# Computed densities of states near the Fermi level for a set of crystals of three elements

For 14 crystals of three elements, the densities of states near the Fermi level were calculated with vdW-DF using SIESTA 5.4.2, and the results are given below. Prior to these calculations, all structures were relaxed with PBEsol. The mean atomic mass is not a calculated result but follows directly from the chemical formula.

| crystal | mean atomic mass (u) | DOS within 0.2 eV of the Fermi level (states/eV per atom) |
|---|---|---|
| Zn4PbSe5 (I4/mmm) | 86.36 | 0.146 |
| NbSiC2 (R3m) | 36.25 | 0.472 |
| Zr4HfN5 (Immm) | 61.34 | 0.299 |
| Sc3RuC4 (Immm) | 35.50 | 0.345 |
| CoNiRu (P2_1/m) | 72.90 | 1.462 |
| Nb3PtSi4 (Pm) | 73.27 | 0.489 |
| CaPd2As2 (I4/mmm) | 80.55 | 0.367 |
| TaSO (Pmn2_1) | 76.34 | 0.505 |
| Zr3HfN4 (P-6m2) | 63.52 | 0.285 |
| ZnTlPt2 (P4/mmm) | 164.98 | 0.455 |
| Ga3RuC4 (Immm) | 44.79 | 0.175 |
| ZnAl3C3 (R3m) | 26.05 | 0.477 |
| RuOsB4 (Pmm2) | 55.76 | 0.211 |
| SrZn2N2 (P2/m) | 49.28 | 0.188 |

No clear relation between the density of states near the Fermi level and the mean atomic mass is seen in this table. The highest density of states near the Fermi level in the table is found for CoNiRu (1.462 states/eV per atom), the lowest for Zn4PbSe5 (0.146 states/eV per atom).